Fermi velocity and density of states near the Fermi level, calculated with LDA in SIESTA, for 7 crystals of the CdI2 type. Values are below. Crystal structures: relaxed with PBE first. The values here were calculated on those. Mean atomic mass was taken from the chemical formula. No calculation involved.

```
crystal	mean Fermi velocity (×10⁵ m/s)	DOS within 0.2 eV of the Fermi level (states/eV per atom)	mean atomic mass (u)
Ni2Cu	2.3	1.429	60
Fe2Ni	2.9	1.039	57
Co2Pd	3.6	0.918	75
AgW2	4.2	0.790	159
NiTe2	5.5	0.565	105
PdTe2	6.2	0.499	121
Nb2C	2.9	0.494	66
```

Most crystals here follow one pattern. The higher the Fermi velocity, the higher the mean atomic mass. A few break it. One case that does not fit: Fe2Ni against Ni2Cu. The Fermi velocity of Fe2Ni is higher (2.9 ×10⁵ m/s against 2.3 ×10⁵ m/s). Its mean atomic mass is lower (57 u against 60 u). For Fermi velocity, PdTe2 is at the top with 6.2 ×10⁵ m/s and Ni2Cu at the bottom with 2.3 ×10⁵ m/s.